We calculated the maximum atomic spin moment, degree of spin polarisation near the Fermi level and Fermi velocity for 8 crystals that contain iron and collected the results in the table below. The method was revPBE, and the program was GPAW. Before these calculations, the crystal structures had been relaxed with PBEsol.

| crystal | max. spin moment of an atom (μB) | degree of spin polarisation (%) | mean Fermi velocity (×10⁵ m/s) |
|---|---|---|---|
| AlFe (CsCl type) | 0.7 | 73.1 | 3.3 |
| FeSi (rock salt) | 1.2 | 63.1 | 2.6 |
| FeO (P4_2/mmc) | 1.9 | 68.7 | 1.7 |
| FeCo3 (P4/mmm) | 2.4 | 60.4 | 3.2 |
| FeCoNiPt (Pmmm) | 2.9 | 43.0 | 3.5 |
| FeCoNiPd (Pmmm) | 2.9 | 58.1 | 3.4 |
| FePd (P4/mmm) | 2.9 | 57.2 | 4.8 |
| FePd3 (P4/mmm) | 3.0 | 40.9 | 4.7 |

The maximum atomic spin moment and the degree of spin polarisation near the Fermi level tended to move in opposite directions. Crystals whose maximum atomic spin moment was larger mostly had a degree of spin polarisation near the Fermi level that was lower. The trend did not hold for every pair. FeO had the larger maximum atomic spin moment (1.9 μB against 1.2 μB), yet its degree of spin polarisation near the Fermi level (68.7 %) was higher than that of FeSi (63.1 %). Looking down the degree of spin polarisation near the Fermi level column, we found the largest value for AlFe (73.1 %) and the smallest for FePd3 (40.9 %).